We calculated the elastic constant C13, maximum zone-centre phonon frequency without LO shift and elastic constant C12 for 15 crystals of four elements with SevenNet-l3i5 in SevenNet. The results are given in the table. The mean atomic mass needed no calculation of the kind described above, since it followed from the formula alone.

```
crystal,structure,C13 (GPa),"max. phonon at Γ, no LO shift (cm⁻¹)",mean atomic mass (u),C12 (GPa)
NbCu2BiO6,R-3,92.2,648.49,52.50,163.12
In2AuPtGe2,R-3m,55.8,141.69,127.83,61.47
Al2Cd4AuIr,R3m,45.0,325.61,111.60,105.71
HfSiSnC,P3m1,53.7,927.11,84.32,88.92
Mg2ZnGeO4,P4mm,8.6,546.04,31.33,38.22
LaYFe2O6,P-3m1,128.7,706.23,43.55,114.18
Co3RuSi3Ge,R3,126.7,398.82,54.34,131.60
BaCaSn2O6,P4/mmm,76.3,751.54,51.08,86.27
Li3SbTe3S,R3m,7.0,377.61,69.68,9.51
Zr10AlCd6Sn,P-31m,62.6,241.72,96.24,97.85
TaVMoC3,P3m1,244.4,625.21,60.65,235.29
AlFeBi2O6,R3,37.9,636.80,59.68,98.57
CaSnBi2O6,R-3,29.6,586.06,67.27,66.19
MgZn3GeO6,R3m,105.4,582.44,35.37,225.40
NaCuRe2O8,I-4,38.6,1026.95,48.91,46.10
```

Reading down the column, we found the highest elastic constant C13 for TaVMoC3 (244.4 GPa) and the lowest elastic constant C13 for Li3SbTe3S (7.0 GPa). When the crystals were compared by elastic constant C12 and by elastic constant C13, a higher elastic constant C12 was mostly matched by a higher elastic constant C13. One exception was Al2Cd4AuIr. Its elastic constant C12 of 105.71 GPa was higher than the 86.27 GPa of BaCaSn2O6, but its elastic constant C13 of 45.0 GPa was lower than the 76.3 GPa of BaCaSn2O6.